# Table of density and mean nearest-neighbour distance for crystals that contain tantalum

Here are 8 crystals that contain tantalum with their density and mean nearest-neighbour distance, calculated with MACE-MPA-0 using MACE. The average atomic mass column needs no calculation beyond the formula itself.

| crystal | density (g/cm³) | mean nearest-neighbour distance (Å) | mean atomic mass (u) |
|---|---|---|---|
| TaCr5N6 (P-6m2) | 8.32 | 2.05 | 43.75 |
| TaCrS4 (Cmmm) | 5.20 | 2.38 | 60.20 |
| Ca2LaTaN4 (I-4m2) | 6.54 | 2.27 | 57.01 |
| Mg2TaAlO6 (Fm-3m) | 5.26 | 2.04 | 35.25 |
| Li2TaNbO6 (C2/m) | 5.06 | 2.00 | 38.37 |
| ZrTa6SiC4 (P-6m2) | 12.82 | 2.30 | 104.42 |
| TaNb3O8 (Pmmm) | 6.67 | 2.02 | 48.97 |
| Ta3WC4 (C2/c) | 14.60 | 2.19 | 96.84 |

There is a tendency for a higher mean atomic mass to come with a larger mean nearest-neighbour distance. Against this, Li2TaNbO6 has a higher mean atomic mass than Mg2TaAlO6 (38.37 u against 35.25 u), while its mean nearest-neighbour distance is smaller: 2.00 Å against 2.04 Å. Of all the crystals here, TaCrS4 has the largest mean nearest-neighbour distance (2.38 Å) and Li2TaNbO6 the smallest (2.00 Å).